## Calculated values of density, formation energy and mean nearest-neighbour distance across crystals that contain indium

Using optB88-vdW as implemented in SIESTA 5.4.2, we computed the density, formation energy and mean nearest-neighbour distance of 9 crystals that contain indium. The table below summarizes these values. The mean atomic mass in the table is not a calculated result, but follows directly from the chemical formula.

| crystal | structure | density (g/cm³) | formation energy (eV/atom) | mean nearest-neighbour distance (Å) | mean atomic mass (u) |
|---|---|---|---|---|---|
| In2TeSe | Cm | 5.3 | −0.43 | 2.77 | 109.05 |
| Ga2In2SbAs3 | R3m | 5.2 | −0.20 | 2.60 | 89.45 |
| AlIn4As5 | R3m | 5.0 | −0.30 | 2.62 | 86.09 |
| In4SbP3 | P3m1 | 4.8 | −0.15 | 2.63 | 84.25 |
| GaIn3P4 | Pm-3m | 5.3 | 0.01 | 2.76 | 67.26 |
| GaInP2 | P3m1 | 4.3 | −0.27 | 2.45 | 61.62 |
| AlIn2B3As6 | Cm | 5.0 | 0.04 | 2.23 | 61.55 |
| Na5In3O4 | I4/mmm | 4.2 | −1.17 | 2.31 | 43.62 |
| KInP2S7 | C2 | 2.7 | −0.75 | 2.24 | 40.03 |

In general, the mean atomic mass is higher where the density is higher, although the trend is not strict. An exception is GaIn3P4: its density is higher than that of AlIn4As5 (5.3 g/cm³ against 5.0 g/cm³), yet its mean atomic mass is lower (67.26 u against 86.09 u). That AlIn4As5 is less dense than GaIn3P4 despite its heavier atoms is explained by the room they occupy, 28.6 Å³ per atom against 21.1 Å³.